Films with (11-20) faces: mean nearest-neighbour distance and surface energy

All values in the table are calculated results: the mean nearest-neighbour distance and surface energy of 12 films with (11-20) faces, obtained with PET-MAD-S 1.6 in UPET.

| crystal | crystal structure | film | mean nearest-neighbour distance (Å) | surface energy (J/m²) |
|---|---|---|---|---|
| GaAlN2(11-20) | R3m | 7.8 Å | 1.8529 | 2.25 |
| CoPdO2(11-20) | R-3m | 4.3 Å | 1.8702 | 2.01 |
| HfTiCN(11-20) | R3m | 6.3 Å | 2.0284 | 3.39 |
| TaC(11-20) | WC type | 6.0 Å | 2.1105 | 2.78 |
| SrHfN2(11-20) | R-3m | 6.6 Å | 2.1769 | 1.41 |
| GaAlP2(11-20) | R3m | 7.8 Å | 2.3314 | 0.94 |
| Al4CuPt(11-20) | R-3m | 6.2 Å | 2.4523 | 1.46 |
| AlCu(11-20) | WC type | 9.8 Å | 2.4921 | 1.34 |
| Cd2SeS(11-20) | P3m1 | 6.4 Å | 2.5162 | 0.39 |
| Ti(11-20) | P6/mmm | 6.9 Å | 2.6340 | 2.37 |
| SrZrPI(11-20) | R3m | 4.0 Å | 2.7339 | 0.72 |
| GeTe(11-20) | R3m | 4.2 Å | 2.7737 | 0.21 |

When we compare the surface energy with the mean nearest-neighbour distance, we see that a higher surface energy usually comes with a smaller mean nearest-neighbour distance. This does not hold for Ti(11-20) and SrHfN2(11-20), though: the surface energy of Ti(11-20) is higher (2.37 J/m² compared with 1.41 J/m²), yet its mean nearest-neighbour distance is larger than that of SrHfN2(11-20) (2.6340 Å compared with 2.1769 Å).

Likewise, for HfTiCN(11-20) and GaAlN2(11-20) the surface energy is higher for HfTiCN(11-20) (3.39 J/m² against 2.25 J/m²), but the mean nearest-neighbour distance does not go along with it: 2.0284 Å for HfTiCN(11-20) is larger than 1.8529 Å for GaAlN2(11-20). HfTiCN(11-20) comes out with the highest surface energy in the table, 3.39 J/m², while GeTe(11-20) has the lowest, 0.21 J/m².